The table lists maximum gap near the Fermi level and defect formation energy for 14 point defects in crystals that contain germanium. All values were calculated with PBE in CP2K.

| crystal | crystal structure | defect | max. gap near the Fermi level (eV) | defect formation energy (eV) |
|---|---|---|---|---|
| Si2GeN4 | I-42d | N vacancy, cell of 27 atoms | 0.9 | 3.887 |
| GeBi2Te4 | – | Te vacancy (3-fold site), sheet, cell of 27 atoms | 0.5 | 1.455 |
| GeSe2 | – | Ge vacancy, sheet, cell of 35 atoms | 0.5 | 1.662 |
| SiGe2 | C2/m | Ge-on-Si antisite (next to 2 Ge and 2 Si), cell of 36 atoms | 0.2 | -0.053 |
| GeC | zinc blende | Li interstitial, cell of 55 atoms | 1.7 | 2.034 |
| Mg2TiGeO6 | R3 | Ge-on-Mg antisite (site 1 of 2), cell of 40 atoms | 1.7 | 4.515 |
| GeBi2Te2Se2 | – | Bi vacancy (next to 3 Se and 3 Te), sheet, cell of 27 atoms | 0.4 | 1.464 |
| SiGe | Amm2 | Si-on-Ge antisite (next to 1 Ge and 3 Si), −1.2% biaxial strain in the (100) plane, cell of 32 atoms | 0.4 | -0.105 |
| ZrHfGe2O8 | I-4m2 | Zr-on-Ge antisite (site 2 of 2), cell of 36 atoms | 4.0 | -3.407 |
| SiGe2SnO8 | Pmmm | Sn-on-Ge antisite (site 2 of 2), cell of 36 atoms | 1.2 | 1.211 |
| TiPtGe | half-Heusler | Ge-on-Pt antisite, cell of 24 atoms | 0.4 | 4.793 |
| Li4SiGeS6 | Cm | S vacancy (site 3 of 4), cell of 35 atoms | 1.8 | 2.554 |
| Hf4Si2GeSnO16 | P-4m2 | O vacancy (site 1 of 4), cell of 23 atoms | 1.5 | 5.515 |
| Si3Ge2 | R3m | Si-on-Ge antisite (next to 4 Ge), cell of 40 atoms | 0.6 | 0.059 |

Here the maximum gap near the Fermi level varies without a clear connection to the defect formation energy. 5.515 eV for the O vacancy in Hf4Si2GeSnO16 is the highest defect formation energy listed. The lowest is -3.407 eV, for the Zr-on-Ge antisite in ZrHfGe2O8. Each defect is neutral, and its energy counts atoms exchanged with the pure elements.